Computed volumes per atom for crystals of space group P3m1

For 7 crystals of space group P3m1, we calculated the volumes per atom with r2SCAN+D3(BJ), using VASP, and the results are collected in the table below. The mean atomic mass listed here is fixed by the formula and is therefore not an outcome of the calculations.

| crystal | volume per atom (Å³) | mean atomic mass (u) |
|---|---|---|
| AlIn2B3N6 | 10.8 | 31 |
| BiSbTe3 | 33.8 | 143 |
| Si5Ge4C3 | 16.8 | 39 |
| In6SbAs5 | 29.2 | 99 |
| TiSn2Se3S3 | 23.2 | 69 |
| ZnHgBiI | 35.3 | 150 |
| Al4Te2SeS | 27.1 | 59 |

Of all the entries, ZnHgBiI reaches the largest volume per atom, 35.3 Å³, whereas AlIn2B3N6 shows the smallest, 10.8 Å³. As a rule, though not without exceptions, a larger volume per atom goes along with a higher mean atomic mass in this set. An exception is Al4Te2SeS: its volume per atom is larger than that of TiSn2Se3S3 (27.1 Å³ against 23.2 Å³), yet its mean atomic mass is lower (59 u against 69 u).